## Calculated minimum direct gap and electron affinity of films that contain silicon

In the following table, 9 films that contain silicon are compared by their minimum direct gap and electron affinity, as calculated with PBE in GPAW 26.7.0. The calculations start from structures previously relaxed with LDA.

| crystal | crystal structure | film | minimum direct gap (eV) | electron affinity (eV) |
|---|---|---|---|---|
| Si2N2O(010) | Cmc2_1 | 8.2 Å | 3.3 | 3.1 |
| Si15Sb2N18(0001) | – | 7 Å, Sb at the surface | 1.6 | 3.6 |
| SiSn(100) | Pmma | 16.6 Å, H-capped | 0.8 | 3.8 |
| Si3N4(0001) | – | 7 Å, N at the surface | 1.9 | 3.8 |
| Si3GeSnC3(11-20) | P3m1 | 6.7 Å | 0.6 | 4.1 |
| Si15As2N18(0001) | – | 7 Å, As at the surface | 1.3 | 4.1 |
| SiO2(001) | P4_12_12 | 5.1 Å | 3.5 | 4.1 |
| Si15P2N18(0001) | – | 7 Å, P at the surface | 1.7 | 4.3 |
| HfSiO4(010) | Cmmm | 12.9 Å | 1.7 | 5.5 |

Values of the minimum direct gap extend from 3.5 eV in the case of SiO2(001) to 0.6 eV in the case of Si3GeSnC3(11-20). For the crystals listed, the minimum direct gap varies without any clear dependence on the electron affinity. Taken as a group, the 3 crystals that contain oxygen average 2.8 eV in minimum direct gap. The others average 1.3 eV.